## Lattice parameter a and band gap in crystals of space group R3c that contain oxygen

Below are lattice parameter a and band gap for 8 crystals of space group R3c that contain oxygen. The values come from r2SCAN+rVV10 calculations run in the unnamed plane-wave code.

```json
[
  {"crystal": "LiNbO3", "a (Å)": 5.116, "band gap (eV)": 3.998},
  {"crystal": "MgTiO3", "a (Å)": 5.059, "band gap (eV)": 3.890},
  {"crystal": "MgPbO3", "a (Å)": 5.383, "band gap (eV)": 1.358},
  {"crystal": "MgSiO3", "a (Å)": 4.822, "band gap (eV)": 6.505},
  {"crystal": "MgHfO3", "a (Å)": 5.251, "band gap (eV)": 5.882},
  {"crystal": "GaBiO3", "a (Å)": 5.509, "band gap (eV)": 3.530},
  {"crystal": "BiFeO3", "a (Å)": 5.559, "band gap (eV)": 1.886},
  {"crystal": "LiTaO3", "a (Å)": 5.116, "band gap (eV)": 4.383}
]
```

Crystals with a larger band gap mostly have a smaller lattice parameter a. The tendency does not always hold. For MgHfO3, the band gap is larger than for MgTiO3 (5.882 eV against 3.890 eV), and still its lattice parameter a is larger (5.251 Å against 5.059 Å). BiFeO3 has the largest lattice parameter a in the table, 5.559 Å. MgSiO3 has the smallest, 4.822 Å.